Calculated density and mean nearest-neighbour distance of crystals of three elements

Scope: 14 crystals of three elements. Quantities: density and mean nearest-neighbour distance. Method: CHGNet 0.3.0, run in the chgnet package. Unlike the other columns, the mean atomic mass is fixed by the formula alone.

```
crystal,mean atomic mass (u),density (g/cm³),mean nearest-neighbour distance (Å)
NiPtSi2 (P2_1),77.5,9.214,2.349
Mn3Fe3Ge2 (P-6m2),59.7,8.254,2.527
MnPdO2 (P4/mmm),48.3,7.100,2.214
GeSnO4 (P-42_1m),42.6,6.336,1.941
VMnBe (Ama2),38.3,5.971,2.302
VInO4 (Cmmm),38.3,5.426,1.935
AlGa6Sb7 (Imm2),92.7,5.147,2.684
MgSn5O6 (Cm),59.5,4.994,2.170
Ga2PN (R3m),46.1,4.720,2.102
Si3GeO8 (C2/m),23.7,4.666,1.792
KTaS3 (cubic perovskite),63.2,4.588,2.629
Ca2As2O7 (C2/m),31.1,3.414,1.828
Cr2S3O3 (Cmmm),31.0,3.057,2.005
Al3PN2 (Cmc2_1),23.3,2.912,1.994
```

Sorting by mean nearest-neighbour distance shows a tendency: a larger mean nearest-neighbour distance is usually paired with a higher mean atomic mass. One exception is Al3PN2 against Ca2As2O7: Al3PN2 has the larger mean nearest-neighbour distance (1.994 Å against 1.828 Å), yet its mean atomic mass is lower (23.3 u against 31.1 u).

Another deviation occurs between VMnBe and Ga2PN. The mean nearest-neighbour distance is larger for VMnBe (2.302 Å) than for Ga2PN (2.102 Å), whereas the mean atomic mass is lower for VMnBe (38.3 u) than for Ga2PN (46.1 u). Of all entries, AlGa6Sb7 has the largest mean nearest-neighbour distance (2.684 Å). The smallest belongs to Si3GeO8 (1.792 Å).